## Minimum direct gaps of crystals of space group R-3m

Calculations with vdW-DF3-opt1 in Quantum ESPRESSO 7.5 gave the minimum direct gaps of 6 crystals of space group R-3m, which are listed in the table. Relaxed structures were taken from prior HSE06 calculations. The column of mean atomic mass was derived from the chemical formula alone and was not calculated.

| crystal | minimum direct gap (eV) | mean atomic mass (u) |
|---|---|---|
| BaSiF6 | 7.57 | 34.93 |
| BaGeF6 | 5.89 | 40.49 |
| BaSnF6 | 5.05 | 46.25 |
| AuIrS2 | 1.35 | 113.33 |
| AuIrSe2 | 1.08 | 136.78 |
| AuIrTe2 | 1.13 | 161.10 |

Where the minimum direct gap was larger, the mean atomic mass was mostly lower. Not every pair followed it. AuIrTe2 had a larger minimum direct gap than AuIrSe2 (1.13 eV against 1.08 eV), but a mean atomic mass of 161.10 u, which was higher than the 136.78 u of AuIrSe2. Of the crystals in the table, 3 contain fluorine. Their mean minimum direct gap was 6.17 eV, against 1.19 eV for the others.